Substitution energy and distance to the site's neighbours in a set of bismuth-doped crystals that contain selenium

The table below lists the substitution energy and distance to the site's neighbours of 10 bismuth-doped crystals that contain selenium, all calculated with PBEsol in VASP.

```
crystal       crystal structure                                                              defect  substitution energy (eV)  mean distance to neighbours (Å)
BeSe                   wurtzite  Bi-doped, −3% biaxial strain in the (0001) plane, cell of 36 atoms                       4.1                           2.3967
Cu4SeO                    P-43m                                          Bi-doped, cell of 24 atoms                       1.8                           2.5549
Zn6Be2TeSeS6                 Pm                                          Bi-doped, cell of 32 atoms                       3.5                           2.5728
Zn2SeS                      R3m                                          Bi-doped, cell of 32 atoms                       3.4                           2.6056
OsSe2                      Pa-3                                          Bi-doped, cell of 24 atoms                       2.2                           2.6235
Cd2HgTe2Se                 P3m1                                          Bi-doped, cell of 24 atoms                       2.0                           2.8262
MgMnTeSe                     Cm                                          Bi-doped, cell of 32 atoms                       0.6                           2.9598
Sc2TeSe2                      –                                   Bi-doped, sheet, cell of 35 atoms                       1.8                           3.0249
NbSeS                         –                                   Bi-doped, sheet, cell of 36 atoms                       1.3                           3.0530
Sn2TeSe                    R-3m                                          Bi-doped, cell of 28 atoms                       0.7                           3.0706
```

The substitution energy spans from 0.6 eV for Bi-doped MgMnTeSe to 4.1 eV for Bi-doped BeSe. Crystals with a higher substitution energy mostly have a smaller distance to the site's neighbours. Not every pair fits. Bi-doped OsSe2 has a substitution energy of 2.2 eV and Bi-doped Cu4SeO one of 1.8 eV, so the substitution energy of Bi-doped OsSe2 is higher, but the distance to the site's neighbours of Bi-doped OsSe2 is larger: 2.6235 Å, compared with 2.5549 Å for Bi-doped Cu4SeO. We find a further case in Bi-doped NbSeS and Bi-doped MgMnTeSe. With 1.3 eV, the substitution energy of Bi-doped NbSeS is higher than the 0.6 eV of Bi-doped MgMnTeSe, yet the distance to the site's neighbours of Bi-doped NbSeS, 3.0530 Å, is larger than that of Bi-doped MgMnTeSe, 2.9598 Å.